# Results: band gap and effective hole mass of crystals that contain lithium

In the table, 9 crystals that contain lithium are listed together with their band gap and effective hole mass, obtained from PBE+D3(BJ) calculations performed in GPAW. The geometries were taken from an earlier relaxation with PBEsol.

| crystal | structure | band gap (eV) | hole mass (mₑ) |
|---|---|---|---|
| Na5Li3F8 | I4/mmm | 6.9 | 2.397 |
| LiBO2 | P2_1/c | 5.7 | 2.177 |
| Li8SeS3 | Pm-3m | 4.0 | 0.672 |
| Li8Se3S | Pm-3m | 3.7 | 0.601 |
| LiGaS2 | P-3m1 | 1.5 | 0.524 |
| LiCu3O2 | R-3m | 1.3 | 0.502 |
| Li4Zn4AsP3 | P-43m | 1.1 | 0.206 |
| Li4Zn4As3P | P-43m | 1.0 | 0.157 |
| LiAlS2 | Pmmm | 0.7 | 0.622 |

In general, the effective hole mass is larger where the band gap is larger. A counterexample is LiCu3O2, whose band gap (1.3 eV) is larger than that of LiAlS2 (0.7 eV) but whose effective hole mass (0.502 mₑ) is smaller than the value for LiAlS2 (0.622 mₑ). Of the crystals listed, Na5Li3F8 has the largest effective hole mass, 2.397 mₑ, and Li4Zn4As3P has the smallest effective hole mass, 0.157 mₑ.